# Films with (110) faces that contain palladium: mean nearest-neighbour distance and surface energy

The table lists the mean nearest-neighbour distance and surface energy of 15 films with (110) faces that contain palladium, calculated with MACE-MPA-0 in MACE.

\begin{tabular}{lrrrr}
\hline
crystal & crystal structure & film & mean nearest-neighbour distance (Å) & surface energy (J/m²) \\
\hline
PdPt(110) & P4/mmm & 17.5 Å & 2.76 & 1.92 \\
MnCo2Pd(110) & P4mm & 7.8 Å & 2.44 & 1.82 \\
NiPd(110) & P4/mmm & 7.5 Å & 2.56 & 1.79 \\
Co3Pd2(110) & I4/mmm & 3.7 Å & 2.37 & 1.77 \\
Hf2Pd(110) & I4/mmm & 6.9 Å & 2.79 & 1.70 \\
AlPd(110) & P2\_13 & 10.3 Å & 2.55 & 1.58 \\
Ni3Pd(110) & Pmmm & 4.1 Å & 2.47 & 1.58 \\
FeCoPd2(110) & Pmmm & 4.4 Å & 2.51 & 1.54 \\
CoNiPd2(110) & Pmm2 & 4.3 Å & 2.48 & 1.50 \\
MnCoPd2(110) & Pmmm & 8.9 Å & 2.58 & 1.47 \\
ScInPdPt(110) & F-43m & 4.6 Å & 2.70 & 0.99 \\
ZnAlPd(110) & half-Heusler & 6.2 Å & 2.52 & 0.88 \\
CoPdSiGe(110) & P4mm & 9.3 Å & 2.38 & 0.71 \\
LiGa2Pd(110) & Heusler & 4.4 Å & 2.66 & 0.70 \\
InPd(110) & CsCl type & 13.8 Å & 2.81 & 0.66 \\
\hline
\end{tabular}

Of all entries, PdPt(110) has the highest surface energy (1.92 J/m²) and InPd(110) the lowest surface energy (0.66 J/m²). Sorting the rows by surface energy leaves the mean nearest-neighbour distance without any recognisable pattern.